Computed effective hole mass, band gap, formation energy and effective electron mass of crystals that contain iodine

This memo covers 10 crystals that contain iodine. For each one the table gives effective hole mass, band gap, formation energy and effective electron mass, as calculated with rev-vdW-DF2 in CP2K 2026.2.

| crystal | structure | hole mass (mₑ) | band gap (eV) | formation energy (eV/atom) | electron mass (mₑ) |
|---|---|---|---|---|---|
| Rb2Sr2I3Cl3 | Pmmm | 2.01 | 3.3 | -2.13 | 0.38 |
| Rb3LiI4 | Pm-3m | 0.91 | 3.0 | -1.64 | 0.35 |
| RbLi3I4 | Pm-3m | 0.74 | 3.2 | -1.43 | 0.30 |
| SrCaAsI | Pmm2 | 0.86 | 0.6 | -1.25 | 0.25 |
| Hg2IF | I4mm | 0.64 | 1.5 | -0.74 | 0.64 |
| Bi4Se4IBr3 | Pm | 0.76 | 1.2 | -0.64 | 0.31 |
| Bi2Se2IBr | Pmn2_1 | 0.87 | 1.3 | -0.61 | 0.29 |
| Bi4Se4I3Br | Pm | 0.85 | 1.3 | -0.59 | 0.30 |
| Ag2PbSbI | P3m1 | 0.33 | 0.4 | -0.13 | 0.23 |
| HgSbI2N | Amm2 | 0.91 | 1.3 | 0.27 | 1.08 |

HgSbI2N comes out on top for formation energy with 0.27 eV/atom, while Rb2Sr2I3Cl3 sits at the bottom with -2.13 eV/atom. In most cases a larger band gap goes along with a lower formation energy. Bi2Se2IBr goes against this: its band gap is larger than that of SrCaAsI (1.3 eV against 0.6 eV), yet its formation energy is higher (-0.61 eV/atom against -1.25 eV/atom). Another exception is Bi4Se4I3Br compared with Bi4Se4IBr3. Bi4Se4I3Br has the larger band gap (1.3 eV against 1.2 eV), yet its formation energy of -0.59 eV/atom is higher than the -0.64 eV/atom of Bi4Se4IBr3. The 3 crystals that contain rubidium have a mean formation energy of -1.73 eV/atom, against -0.53 eV/atom for the rest.